This table contains the energy above the bulk and minimum direct gap of 17 single layers. All values were obtained from calculations with vdW-DF-C09 in SIESTA.

```
crystal    energy above the bulk (J/m²)  minimum direct gap (eV)
Bi2Te3                             0.45                    1.288
Mo2Te3Se                           0.47                    1.182
ZnMoO4                             0.56                    3.049
MoSe2                              0.47                    1.550
TiBrN                              0.36                    0.559
Na2SnH6O6                          0.67                    3.986
BN                                 0.61                    4.554
Sb2Te2Se                           0.47                    1.019
MgPb3O4                            0.41                    2.869
ZrHf2S6                            0.47                    1.113
YIO                                0.34                    3.955
GeBi2Te4                           0.44                    1.203
MoSnO5                             0.71                    2.697
GaS                                0.39                    2.785
WMoTe2S2                           0.60                    1.500
YBi2SbS6                           0.44                    1.583
InS                                0.39                    2.105
```

For the crystals considered here, the energy above the bulk and the minimum direct gap vary largely independently of each other.